**Computed Young's modulus and elastic constant C11 for crystals that contain zinc**

I've put the Young's modulus and elastic constant C11 of 17 crystals that contain zinc into the table below. The figures come from PET-OMAD-S calculations run in UPET 0.3.1.

| crystal | structure | Young's modulus (GPa) | C11 (GPa) |
|---|---|---|---|
| Mg3ZnO4 | P4/mmm | 278 | 336.1 |
| ZnGeSeC | R3m | 148 | 188.6 |
| ScZn2Au | Heusler | 111 | 131.3 |
| ZnAl2Se4 | spinel | 94 | 99.4 |
| Zn2BeSe3 | I-4m2 | 86 | 118.7 |
| ZnAu3 | Cu3Au type | 67 | 175.0 |
| Mg2ZnAg | Heusler | 65 | 71.5 |
| Cu2ZnSnSe4 | I-42m | 64 | 82.1 |
| Zn3Te2Se | P3m1 | 64 | 91.8 |
| ZnHgS2 | P3m1 | 59 | 89.4 |
| NaZn3 | Cu3Au type | 56 | 51.9 |
| Zn3Hg3Se5S | P3m1 | 51 | 75.3 |
| ZnHg2SeS2 | I-4m2 | 47 | 90.9 |
| Mg2Zn2Cd2Se5S | P3m1 | 45 | 75.4 |
| ZnCd2Te3 | I-4m2 | 44 | 68.2 |
| Zn2Hg3Te3Se2 | R3m | 41 | 67.5 |
| Mg3ZnSe4 | P3m1 | 40 | 68.5 |

Mg3ZnO4 has the highest elastic constant C11 in the table, at 336.1 GPa, and NaZn3 the lowest, at 51.9 GPa. There is a general tendency for the elastic constant C11 to be higher where the Young's modulus is higher. The trend breaks down for Mg2ZnAg and ZnHg2SeS2. Although Mg2ZnAg has the higher Young's modulus of the two (65 GPa and 47 GPa), its elastic constant C11 is lower than that of ZnHg2SeS2 (71.5 GPa and 90.9 GPa). Likewise, NaZn3 has a Young's modulus of 56 GPa and Mg2Zn2Cd2Se5S one of 45 GPa, so the Young's modulus of NaZn3 is higher. Even so, the elastic constant C11 of NaZn3 (51.9 GPa) is lower than that of Mg2Zn2Cd2Se5S (75.4 GPa).